Calculated values of maximum shift of a host atom and outward shift of the neighbours across point defects in crystals that contain oxygen

The table lists the maximum shift of a host atom and outward shift of the neighbours of 20 point defects in crystals that contain oxygen. We calculate all values with SevenNet-0+D3(BJ) in SevenNet.

| crystal | crystal structure | defect | max. shift of a host atom (Å) | mean outward shift of neighbours (Å) |
|---|---|---|---|---|
| KClO3 | R3m | Cl vacancy, cell of 44 atoms | 1.2 | −0.494 |
| Na3Cu5O4 | Cm | Cu-on-Na antisite (10-fold site), cell of 24 atoms | 0.4 | −0.324 |
| Si2N2O | Cmc2_1 | O vacancy, cell of 29 atoms | 0.3 | −0.283 |
| SiO2 | I-4m2 | O vacancy (site 3 of 3), cell of 29 atoms | 0.3 | −0.275 |
| Zn5CdO6 | P3m1 | O vacancy (site 1 of 6), cell of 35 atoms | 0.5 | −0.221 |
| Au2O3 | Fdd2 | O vacancy (2-fold site), cell of 29 atoms | 0.2 | −0.150 |
| ScAl2GaO6 | R3 | Al-on-Ga antisite, cell of 40 atoms | 0.1 | −0.054 |
| CuRhO2 | R-3m | Cu-on-Rh antisite, cell of 28 atoms | 0.1 | −0.018 |
| La4Y2O9 | C2/m | O vacancy (site 5 of 5), cell of 29 atoms | 0.2 | −0.001 |
| ZrO2 | P2_1/c | O vacancy (4-fold site), cell of 23 atoms | 0.1 | 0.010 |
| Rb2Hf2O5 | P4/mmm | Rb vacancy (8-fold site), cell of 35 atoms | 0.1 | 0.056 |
| Si3GeO8 | Cmmm | Ge-on-Si antisite (site 2 of 2), cell of 24 atoms | 0.1 | 0.066 |
| NbAlO4 | P2_12_12 | O vacancy (next to 1 Al and 2 Nb), cell of 23 atoms | 0.2 | 0.066 |
| Ga4InCu3O8 | Pmm2 | Ga vacancy (site 1 of 2), cell of 31 atoms | 3.2 | 0.136 |
| MgAl2SiO6 | P-3m1 | Mg-on-Si antisite, cell of 40 atoms | 0.2 | 0.161 |
| MgMnO3 | R-3 | Mn vacancy, cell of 39 atoms | 0.3 | 0.171 |
| AlGa2InO6 | R3 | In-on-Al antisite, cell of 40 atoms | 0.2 | 0.172 |
| Li2TaSbO6 | R3 | Sb vacancy, cell of 39 atoms | 0.5 | 0.173 |
| LaGa2BiO6 | R3 | Ga vacancy (site 2 of 2), cell of 29 atoms | 0.5 | 0.195 |
| MgZn5O6 | P3m1 | Zn vacancy (site 3 of 5), cell of 35 atoms | 0.4 | 0.276 |

The entries do not reveal a consistent dependence of the maximum shift of a host atom on the outward shift of the neighbours. The outward shift of the neighbours ranges from −0.494 Å for the Cl vacancy in KClO3 to 0.276 Å for the Zn vacancy in MgZn5O6. For the 3 entries that contain magnesium, the average outward shift of the neighbours comes to 0.203 Å, while the remaining entries average −0.056 Å.